**Table of substitution energy, distance to the site's neighbours and change in volume per atom for gallium-doped crystals that contain aluminium**

The values of substitution energy, distance to the site's neighbours and change in volume per atom in this table are calculated, not measured. They come from PET-OMAD-S runs in UPET for 10 gallium-doped crystals that contain aluminium.

| crystal | crystal structure | defect | substitution energy (eV) | mean distance to neighbours (Å) | change in volume (%) |
|---|---|---|---|---|---|
| Al2Cu | I4/mcm | Ga-doped, cell of 24 atoms | 0.1 | 2.92 | 0.104 |
| TaNbAl6 | C2/m | Ga-doped, cell of 24 atoms | 0.0 | 2.81 | -0.065 |
| CrAl10W | P312 | Ga-doped, cell of 36 atoms | 0.4 | 2.78 | 0.115 |
| MnAl12 | Im-3 | Ga-doped, cell of 26 atoms | 0.0 | 2.77 | -0.078 |
| TaAl5CuMo | P4/mmm | Ga-doped, cell of 32 atoms | 0.1 | 2.77 | -0.093 |
| AlCuPt2 | P4/mmm | Ga-doped, cell of 32 atoms | 0.9 | 2.69 | 0.163 |
| AlRe3 | Cmcm | Ga-doped, cell of 24 atoms | 0.3 | 2.68 | 0.057 |
| ZnAl4Pd | I222 | Ga-doped, −1.2% biaxial strain in the (100) plane, cell of 24 atoms | 0.1 | 2.64 | 0.404 |
| AlIr | CsCl type | Ga-doped, cell of 32 atoms | 1.1 | 2.60 | 0.180 |
| Al2In4PN5 | Cm | Ga-doped, cell of 24 atoms | 1.3 | 2.02 | 0.541 |

The change in volume per atom and the substitution energy tend to rise together. Some crystals do not follow this. Compare Ga-doped ZnAl4Pd with Ga-doped CrAl10W. The change in volume per atom of Ga-doped ZnAl4Pd is larger, at 0.404 % versus 0.115 %. Its substitution energy, at 0.1 eV versus 0.4 eV, is lower all the same.

All defects here carry no charge. Atoms are exchanged with the pure elements in computing their energies.